I computed change in volume per atom and gap between filled and empty levels for 8 point defects in crystals that contain carbon with r2SCAN+D4, using the unnamed code. The results are in the table.

```
crystal  crystal structure                      defect  change in volume (%)  gap between filled and empty levels (eV)
ZnCN2                I-42d  Hg-doped, cell of 48 atoms                   2.1                                      3.06
Si2CO6                  C2   N-doped, cell of 54 atoms                   1.3                                      1.75
LiC2O2                C2/m   P-doped, cell of 50 atoms                   3.3                                      1.16
CaC2                  C2/m   B-doped, cell of 24 atoms                   1.1                                      1.10
B3PC6N2                 P1   O-doped, cell of 48 atoms                   1.0                                      0.82
SiC                   C2/m   B-doped, cell of 72 atoms                  −1.2                                      0.00
CdCN2                 R-3m                      25% Ga                  −4.2                                      0.00
CuBC4N4              P-43m  Al-doped, cell of 40 atoms                  −1.3                                      0.00
```

Where the gap between filled and empty levels is larger, the change in volume per atom is mostly larger as well. Compare Hg-doped ZnCN2 and P-doped LiC2O2. The gap between filled and empty levels of Hg-doped ZnCN2 is larger (3.06 eV against 1.16 eV), but its change in volume per atom, 2.1 %, is smaller than that of P-doped LiC2O2, 3.3 %.